### Table of formation energy, density and volume per atom for crystals with the cubic perovskite structure that contain oxygen

Here are 11 crystals with the cubic perovskite structure that contain oxygen with their formation energy, density and volume per atom. The values come from MACE-MPA-0 calculations run in MACE. The mean atomic mass column isn't a calculated result. It follows directly from the formula.

```
crystal  formation energy (eV/atom)  density (g/cm³)  volume per atom (Å³)  mean atomic mass (u)
SrGeO3                      -2.3510              6.0                11.447                 41.65
BaTaO3                      -2.9957              8.6                14.131                 73.26
PrGaO3                      -2.6901              7.3                11.810                 51.73
CaHfO3                      -3.4061              6.4                13.812                 53.31
SrZrO3                      -3.3514              5.1                14.780                 45.37
NdAlO3                      -3.3871              6.8                10.757                 43.84
CsNbO3                      -2.3369              6.2                14.602                 54.76
NdGaO3                      -2.6794              7.4                11.702                 52.39
SrPbO3                      -1.7689              7.2                15.753                 68.56
AlSbO3                      -1.9801              6.0                10.923                 39.35
TaAgO3                      -2.1377              8.7                12.877                 67.36
```

Crystals with a higher mean atomic mass mostly have a larger volume per atom as well, though not in every case. This does not hold for TaAgO3 and SrZrO3, though: the mean atomic mass of TaAgO3 is higher (67.36 u compared with 45.37 u), yet its volume per atom is smaller than that of SrZrO3 (12.877 Å³ compared with 14.780 Å³). Of all the crystals here, NdAlO3 has the smallest volume per atom, 10.757 Å³, and SrPbO3 the largest, 15.753 Å³.